Below are calculated values of the effective electron mass and maximum atomic spin moment for 6 crystals that contain tellurium. The method is PBEsol, and the program is VASP.

| crystal | structure | electron mass (mₑ) | max. spin moment of an atom (μB) |
|---|---|---|---|
| MnCdTeSe | R3m | 0.8 | 4.30 |
| MnCd2Te3 | Cm | 0.1 | 4.12 |
| MnAl2Te4 | Fmm2 | 0.7 | 4.09 |
| Mn2TeSe | C222 | 1.1 | 3.98 |
| SrMnTeO6 | P312 | 0.9 | 2.67 |
| Sr2NiTeO6 | C2/m | 1.2 | 1.54 |

- In most cases, a larger maximum atomic spin moment goes with a smaller effective electron mass.
- Compare MnCdTeSe with MnCd2Te3. The maximum atomic spin moment is larger for MnCdTeSe (4.30 μB) than for MnCd2Te3 (4.12 μB). Still, the effective electron mass of MnCdTeSe is larger, at 0.8 mₑ against 0.1 mₑ.
- The maximum atomic spin moment of MnCdTeSe is 4.30 μB, the largest in the table. The maximum atomic spin moment of Sr2NiTeO6 is 1.54 μB, the smallest.
- MnCd2Te3 and MnAl2Te4 are close in maximum atomic spin moment (4.12 μB, 4.09 μB). They differ clearly in effective electron mass (0.1 mₑ, 0.7 mₑ).

Some of these crystals exist only on paper. Calculations like these do not show whether they can be made.